This section reports the mean nearest-neighbour distance and density of 15 crystals of three elements. The values were computed at the SevenNet-0 level using SevenNet 0.13.0. The mean atomic mass requires no calculation of the crystal. It is fixed by the composition.

| crystal | mean nearest-neighbour distance (Å) | density (g/cm³) | mean atomic mass (u) |
|---|---|---|---|
| LiHS (Pcca) | 1.731 | 1.37 | 13.34 |
| AlSbO4 (P3_121) | 1.788 | 3.63 | 35.46 |
| K2HN (R3m) | 1.825 | 1.88 | 23.30 |
| SiTeO4 (Cmmm) | 1.863 | 5.46 | 36.61 |
| NbSi4C5 (I-4m2) | 1.916 | 3.94 | 26.53 |
| Al3BiO6 (R3) | 1.934 | 6.30 | 38.59 |
| Li7AgO4 (Cm) | 1.992 | 3.15 | 18.37 |
| Mg2SnO4 (Pbam) | 2.050 | 4.76 | 33.05 |
| TaSN (P2_1/c) | 2.226 | 9.30 | 75.67 |
| ZrZnNi4 (F-43m) | 2.526 | 8.34 | 65.23 |
| Ti3AlCu2 (Pmmn) | 2.628 | 5.45 | 49.61 |
| BaCr2As2 (I4/mmm) | 2.656 | 5.89 | 78.23 |
| LiPd2Bi (Heusler) | 2.844 | 10.05 | 107.19 |
| K5CuSb2 (R-3m) | 3.156 | 2.92 | 62.82 |
| Pb2TeSe (R-3m) | 3.168 | 7.87 | 155.24 |

The table shows a tendency for the density to grow as the mean atomic mass grows. K5CuSb2 and Mg2SnO4 run against this tendency. K5CuSb2 has the higher mean atomic mass (62.82 u against 33.05 u), yet its density is lower (2.92 g/cm³ against 4.76 g/cm³). Of the two, K5CuSb2 is the less dense, although its atoms are heavier. The reason is that its atoms take up more room, with a volume per atom of 35.77 Å³ against 11.52 Å³ for Mg2SnO4. Density is the mean atomic mass divided by the volume per atom. The larger volume therefore outweighs the higher mass. The tendency is broken once more by BaCr2As2 in comparison with ZrZnNi4. Of the two, BaCr2As2 shows the higher mean atomic mass, 78.23 u as opposed to 65.23 u. Its density of 5.89 g/cm³ is lower than that of ZrZnNi4, which is 8.34 g/cm³. BaCr2As2 has the heavier atoms and yet the lower density. This follows from the volume per atom, which is 22.07 Å³ for BaCr2As2 against 12.99 Å³ for ZrZnNi4. Density equals mean atomic mass divided by volume per atom. The extra volume of BaCr2As2 more than offsets its heavier atoms. The density ranges from 1.37 g/cm³ for LiHS to 10.05 g/cm³ for LiPd2Bi.